# Calculated formation energy, mean nearest-neighbour distance and density: crystals that contain germanium

Below are formation energy, mean nearest-neighbour distance and density for 9 crystals that contain germanium. The values were computed with PBE, using GPAW. Unlike the other values, the mean atomic mass is not computed. It is derived from the formula.

\begin{tabular}{lrrrr}
\hline
crystal & formation energy (eV/atom) & mean nearest-neighbour distance (Å) & mean atomic mass (u) & density (g/cm³) \\
\hline
GeCO4 (Cc) & -1.1848 & 1.520 & 25 & 3.257 \\
SiGeO4 (Fmmm) & -2.0439 & 1.667 & 27 & 2.264 \\
Si4GeSn2C5 (P3m1) & 0.3811 & 1.988 & 40 & 4.762 \\
Si2GeSn2C3 (Cm) & 0.5585 & 1.927 & 50 & 5.161 \\
Sr2HfGeO6 (Fm-3m) & -2.7753 & 2.117 & 52 & 6.802 \\
W2Mo2Si7Ge (P4mm) & -0.3544 & 2.613 & 69 & 8.266 \\
ZrPd3Si2Ge2 (Pm) & -0.4071 & 2.550 & 76 & 7.587 \\
NiPdGe (P3m1) & -0.2954 & 2.429 & 79 & 9.245 \\
TiIr6SiGe5 (P-6m2) & -0.2403 & 2.516 & 122 & 12.897 \\
\hline
\end{tabular}

Crystals with a larger mean nearest-neighbour distance mostly have a higher mean atomic mass as well. W2Mo2Si7Ge and NiPdGe depart from this. The mean nearest-neighbour distance of W2Mo2Si7Ge is larger (2.613 Å against 2.429 Å), but its mean atomic mass is lower (69 u against 79 u). ZrPd3Si2Ge2 and TiIr6SiGe5 have nearly the same mean nearest-neighbour distance (2.550 Å and 2.516 Å) but clearly different mean atomic masses (76 u and 122 u). The mean nearest-neighbour distance of W2Mo2Si7Ge, 2.613 Å, is the largest in the table. That of GeCO4, 1.520 Å, is the smallest.